Calculated outward shift of the neighbours, maximum atomic spin moment, maximum gap near the Fermi level and maximum shift of a host atom of hydrogen vacancies in crystals that contain oxygen

Here I collect 7 hydrogen vacancies in crystals that contain oxygen together with their outward shift of the neighbours, maximum atomic spin moment, maximum gap near the Fermi level and maximum shift of a host atom. All values come from my own rev-vdW-DF2 calculations in VASP.

```
crystal	crystal structure	defect	mean outward shift of neighbours (Å)	max. spin moment of an atom (μB)	max. gap near the Fermi level (eV)	max. shift of a host atom (Å)
ZnCdH4O4	P2/m	H vacancy (site 2 of 2), cell of 29 atoms	0.05	0.29	1.878	0.89
As3H5O10	P-1	H vacancy (site 1 of 3), cell of 35 atoms	0.09	0.50	2.832	0.29
Mg2H2O3	P-3m1	H vacancy, cell of 27 atoms	0.08	0.50	3.932	0.30
NiH2O2	P-3m1	H vacancy, +0.75% biaxial strain in the (0001) plane, cell of 44 atoms	0.05	1.56	0.617	0.44
Mg3H4O5	P-3m1	H vacancy (site 1 of 2), cell of 47 atoms	0.07	0.49	3.818	0.36
CdH2O2	P-3m1	H vacancy, cell of 29 atoms	-0.01	0.35	1.591	0.39
AlHO2	Cmc2_1	H vacancy, cell of 31 atoms	0.08	0.49	5.125	0.16
```

As a rough rule, the larger the outward shift of the neighbours, the smaller the maximum shift of a host atom, with some exceptions. Not every pair fits. For the H vacancy in ZnCdH4O4 and the H vacancy in CdH2O2 the outward shift of the neighbours is 0.05 Å and −0.01 Å, the maximum shift of a host atom 0.89 Å and 0.39 Å, so the H vacancy in ZnCdH4O4 has the larger maximum shift of a host atom in spite of its larger outward shift of the neighbours. Of the crystals in the table, the H vacancy in As3H5O10 has the largest outward shift of the neighbours (0.09 Å) and the H vacancy in CdH2O2 the smallest (−0.01 Å).